This entry records the maximum shift of a host atom, outward shift of the neighbours and defect formation energy of 8 point defects in crystals that contain aluminium. The values came from SevenNet-0 calculations run in SevenNet.

| crystal | crystal structure | defect | max. shift of a host atom (Å) | mean outward shift of neighbours (Å) | defect formation energy (eV) |
|---|---|---|---|---|---|
| AlInO3 | R32 | Al vacancy, cell of 39 atoms | 0.30 | 0.26 | 10.864 |
| Al2O3 | R3m | O vacancy (site 1 of 3), cell of 34 atoms | 0.11 | -0.11 | 5.916 |
| AlGa3O6 | Cm | O vacancy (site 2 of 6), cell of 29 atoms | 0.28 | -0.09 | 4.616 |
| ScAlN2 | Pmmm | Al vacancy, +1.6% biaxial strain in the (100) plane, cell of 63 atoms | 0.31 | 0.24 | 2.989 |
| AlCu | C2/m | Cu vacancy (site 2 of 3), cell of 29 atoms | 0.27 | -0.05 | 0.741 |
| AlGa2Bi3 | P3m1 | Bi-on-Ga antisite (site 2 of 2), cell of 24 atoms | 0.29 | 0.24 | 0.357 |
| NbAl6W | P4/mmm | Nb-on-Al antisite (next to 8 Al, 2 Nb and 2 W), cell of 32 atoms | 0.14 | 0.02 | 0.337 |
| AlPtMo6 | Pm-3 | Al-on-Pt antisite, cell of 32 atoms | 0.01 | 0.01 | 0.047 |

Of the crystals in the table, the Al vacancy in ScAlN2 had the largest maximum shift of a host atom (0.31 Å) and the Al-on-Pt antisite in AlPtMo6 the smallest maximum shift of a host atom (0.01 Å). Crystals with a larger outward shift of the neighbours mostly had a larger maximum shift of a host atom as well. Against this tendency, the maximum shift of a host atom of the Nb-on-Al antisite in NbAl6W (0.14 Å) was smaller than that of the O vacancy in AlGa3O6 (0.28 Å), even though the Nb-on-Al antisite in NbAl6W had the larger outward shift of the neighbours (0.02 Å against -0.09 Å).

Neutral defects only. Energies are for atoms exchanged with the pure elements.